This table lists the mean nearest-neighbour distance and work function of 12 films that contain silicon. The values were calculated with PBE in GPAW.

| crystal | crystal structure | film | mean nearest-neighbour distance (Å) | work function (eV) |
|---|---|---|---|---|
| ZrTiSi2(010) | Pmc2_1 | 5.2 Å | 2.53 | 3.914 |
| PdSi(101) | P4/nmm | 11.3 Å | 2.45 | 4.684 |
| WSiGe(110) | I4mm | 11.5 Å | 2.57 | 4.342 |
| TiVSi4(010) | P2_1/m | 3.6 Å | 2.44 | 4.417 |
| LaMnSi2(001) | Cmcm | 4.0 Å | 2.57 | 3.473 |
| SrSi2(001) | P4_332 | 4.9 Å | 2.63 | 3.327 |
| WSi2(001) | I4/mmm | 15.7 Å | 2.59 | 4.495 |
| Si5C(11-20) | P3m1 | 5.4 Å | 2.12 | 4.892 |
| NiRuSiGe(100) | P2_1 | 4.7 Å | 2.42 | 4.377 |
| TiSi2(001) | Fddd | 10.7 Å | 2.53 | 3.704 |
| TiSi(010) | Cmmm | 6.3 Å | 2.64 | 3.571 |
| Ti2Pt2Si3Ge(010) | – | 9 Å, Ge at the surface | 2.44 | 4.570 |

The largest work function in the table belongs to Si5C(11-20) (4.892 eV). The smallest work function belongs to SrSi2(001) (3.327 eV). In most cases, a larger mean nearest-neighbour distance goes with a smaller work function. Comparing WSi2(001) and ZrTiSi2(010) shows an exception. The mean nearest-neighbour distance is larger for WSi2(001) (2.59 Å) than for ZrTiSi2(010) (2.53 Å). The work function, however, is larger for WSi2(001) (4.495 eV) than for ZrTiSi2(010) (3.914 eV). The tendency also fails for PdSi(101) and NiRuSiGe(100). PdSi(101) has a mean nearest-neighbour distance of 2.45 Å, while NiRuSiGe(100) has 2.42 Å. So PdSi(101) has the larger mean nearest-neighbour distance. Its work function is larger, though, with 4.684 eV against 4.377 eV for NiRuSiGe(100). Compare LaMnSi2(001) and WSi2(001). Their mean nearest-neighbour distance is almost the same, 2.57 Å and 2.59 Å. Their work function is not, with 3.473 eV for LaMnSi2(001) and 4.495 eV for WSi2(001).